This table holds calculated values of the lattice parameter b and volume per atom for 7 crystals of space group Imma. All calculations used rev-vdW-DF2 and were run in VASP 6.6.1.

```
crystal	b (Å)	volume per atom (Å³)
GeSnO2	5.2710	16.21
ZnSnO2	5.5703	17.26
SnPbO2	5.5916	19.26
SnPb3O4	5.6345	19.93
CdSnO2	5.8426	17.38
ZnSnS2	6.8895	24.16
ZnSnSe2	7.2406	26.85
```

- The volume per atom and the lattice parameter b broadly follow each other in this table: where one is larger, the other is mostly larger.
- Compare SnPbO2 and CdSnO2: SnPbO2 has a larger volume per atom, 19.26 Å³ against 17.38 Å³, and still its lattice parameter b of 5.5916 Å is smaller than the 5.8426 Å of CdSnO2.
- The mean volume per atom is 22.76 Å³ among the 3 crystals that contain zinc and 18.20 Å³ among all others.
- The volume per atom ranges from 16.21 Å³ for GeSnO2 to 26.85 Å³ for ZnSnSe2.